We calculated the lattice parameter a, formation energy and density of states near the Fermi level of 8 crystals of space group Imm2 that contain carbon with LDA, using CP2K, and collected the results in the table.

| crystal | a (Å) | formation energy (eV/atom) | DOS within 0.2 eV of the Fermi level (states/eV per atom) |
|---|---|---|---|
| Si5Ge2C3 | 3.1164 | 0.129 | 0.134 |
| Si2SnC3 | 2.7619 | 0.628 | 0.272 |
| Si5C | 3.5086 | 0.131 | 0.067 |
| Si4GeC | 3.5502 | 0.310 | 0.028 |
| Si2Ge2PbC | 3.8019 | 0.296 | 0.018 |
| Ge3C2 | 2.9432 | 0.705 | 0.146 |
| ZrSi2Ge2C | 3.7891 | 0.133 | 0.141 |
| Si5GeC4 | 3.1173 | 0.018 | 0.078 |

The largest lattice parameter a in the table belongs to Si2Ge2PbC (3.8019 Å), the smallest to Si2SnC3 (2.7619 Å). There is a clear tendency in the table. Crystals whose lattice parameter a is larger usually have a density of states near the Fermi level that is lower. Si5C and ZrSi2Ge2C break the rule: ZrSi2Ge2C has a larger lattice parameter a (3.7891 Å against 3.5086 Å) and still a higher density of states near the Fermi level (0.141 states/eV per atom against 0.067 states/eV per atom). A similar lattice parameter a does not mean a similar density of states near the Fermi level. Si2Ge2PbC and ZrSi2Ge2C have a lattice parameter a of 3.8019 Å and 3.7891 Å, but a density of states near the Fermi level of 0.018 states/eV per atom and 0.141 states/eV per atom.